We calculated the density of states near the Fermi level, c-axis Drude plasma energy and c-axis product of resistivity and mean free path of 8 crystals of space group I4/mmm that contain gallium with PBE, using VASP 6.6.1. The results are collected in the table. The mean atomic mass column needs no calculation, since it follows from the formula alone.

\begin{tabular}{lrrrr}
\hline
crystal & DOS within 0.2 eV of the Fermi level (states/eV per atom) & mean atomic mass (u) & c-axis Drude plasma energy (eV) & c-axis product of resistivity and mean free path (×10⁻¹⁶ Ω m²) \\
\hline
YGa2Ni2C & 0.460 & 59.6 & 4.22 & 11.8 \\
BaGa2B2 & 0.458 & 59.7 & 3.39 & 24.6 \\
NaGa4 & 0.252 & 60.4 & 3.30 & 44.6 \\
TiGa3 & 0.379 & 64.3 & 4.19 & 15.7 \\
SrGa4 & 0.257 & 73.3 & 3.06 & 42.4 \\
LuGa2Ni2C & 0.461 & 74.0 & 4.38 & 11.6 \\
NbGa3 & 0.163 & 75.5 & 2.35 & 35.2 \\
TaGa3 & 0.213 & 97.5 & 2.71 & 31.0 \\
\hline
\end{tabular}

- Crystals with a higher density of states near the Fermi level mostly have a smaller c-axis product of resistivity and mean free path.
- Compare NaGa4 with NbGa3. The density of states near the Fermi level of NaGa4 is higher (0.252 states/eV per atom against 0.163 states/eV per atom), while its c-axis product of resistivity and mean free path is larger (44.6 ×10⁻¹⁶ Ω m² against 35.2 ×10⁻¹⁶ Ω m²), contrary to the tendency.
- SrGa4 and TaGa3 form a further exception. Of the two, SrGa4 has the higher density of states near the Fermi level, 0.257 states/eV per atom versus 0.213 states/eV per atom for TaGa3. Its c-axis product of resistivity and mean free path, however, is larger: 42.4 ×10⁻¹⁶ Ω m² for SrGa4 and 31.0 ×10⁻¹⁶ Ω m² for TaGa3.
- Of the crystals in the table, NaGa4 has the largest c-axis product of resistivity and mean free path (44.6 ×10⁻¹⁶ Ω m²) and LuGa2Ni2C the smallest (11.6 ×10⁻¹⁶ Ω m²).